### Films that contain sulfur: electron affinity, minimum direct gap and ionisation energy

Below are 12 films that contain sulfur with their electron affinity, minimum direct gap and ionisation energy. Each value was computed in VASP at the PBE level.

| crystal | crystal structure | film | electron affinity (eV) | minimum direct gap (eV) | ionisation energy (eV) |
|---|---|---|---|---|---|
| La4S3N2(100) | Pnnm | 13.6 Å | 2.5 | 0.86 | 2.95 |
| Cs2S3(100) | Cmc2_1 | 11.7 Å | 2.7 | 1.47 | 4.19 |
| SrCaTeS(11-20) | R3m | 11.0 Å | 2.6 | 1.66 | 4.22 |
| La2Se2S(11-20) | P-6m2 | 4.6 Å | 3.5 | 1.16 | 4.62 |
| Pb2SeS(100) | Pmmn | 8.6 Å | 3.4 | 1.35 | 4.67 |
| TiCu4S4(001) | I-42m | 5.3 Å | 4.3 | 1.16 | 5.00 |
| Cd2SeS(11-20) | R-3m | 8.0 Å | 4.9 | 0.27 | 5.17 |
| Zn3Cd2Te2S3(11-20) | R3m | 8.4 Å | 3.9 | 1.50 | 5.40 |
| ZnHgS2(11-20) | P3m1 | 8.0 Å | 4.4 | 1.50 | 5.95 |
| MgZn3Se2S2(11-20) | P3m1 | 8.0 Å | 3.6 | 2.33 | 5.97 |
| Zn3CdSe2S2(11-20) | P3m1 | 4.0 Å | 3.5 | 2.50 | 6.00 |
| Si7S12O2(110) | – | 14 Å, O at the surface | 4.4 | 3.15 | 7.52 |

A larger minimum direct gap usually goes with a higher ionisation energy in this table. Cs2S3(100) goes against this. Its minimum direct gap is larger than that of Cd2SeS(11-20) (1.47 eV against 0.27 eV). Yet its ionisation energy is lower (4.19 eV against 5.17 eV). The minimum direct gap spans from 0.27 eV for Cd2SeS(11-20) to 3.15 eV for Si7S12O2(110).